## Band gaps across crystals of four elements

What follows is a table of 7 crystals of four elements. The band gaps in it were calculated at the HSE06 level with VASP. The crystal structures were relaxed beforehand with PBEsol, not with the method used for these values. The mean atomic mass isn't a calculated result. It follows directly from the chemical formula.

```
crystal     structure  mean atomic mass (u)  band gap (eV)
Ba2GeSnO6      P4/mmm                 56.20          1.772
K2ZnCdO3         P2_1                 43.43          2.481
SnPb2TeS2        Imm2                120.80          0.345
TaNbPN             P1                 79.71          0.229
Sr3ZrTi2O9      P-3m1                 39.59          3.733
GaInSbN            Pm                 80.08          0.000
Al3GaB2N6          P1                 21.36          5.928
```

On the whole, band gap and mean atomic mass move in opposite directions here. Where the band gap is larger, the mean atomic mass is usually lower. For SnPb2TeS2 and TaNbPN, the band gap is 0.345 eV and 0.229 eV, and the mean atomic mass is 120.80 u and 79.71 u. Here the crystal with the larger band gap has the higher mean atomic mass, against the tendency. The band gap ranges from 0.000 eV for GaInSbN up to 5.928 eV for Al3GaB2N6.